# Crystals that contain sulfur: band gaps

The table lists the band gaps of 9 crystals that contain sulfur, calculated with r2SCAN in VASP. All structures had been relaxed with PBEsol first. Unlike the other columns, the mean atomic mass is fixed by the formula.

| crystal | band gap (eV) | mean atomic mass (u) |
|---|---|---|
| Pb2SeS (Pmm2) | 0.406 | 131 |
| MnHgSeS (R3m) | 0.000 | 92 |
| Zn3CdTe2S2 (Amm2) | 1.037 | 78 |
| ZrHfS4 (P2_1/m) | 1.249 | 66 |
| BaVSO2 (Pmm2) | 0.000 | 50 |
| Ni3S2 (R32) | 0.000 | 48 |
| LiMnAgS2 (I-4m2) | 0.000 | 47 |
| Mg2Zn3SeS4 (R3m) | 2.405 | 45 |
| ZrTi3S8 (Cm) | 0.374 | 41 |

Sorting by band gap gives no clear order in mean atomic mass.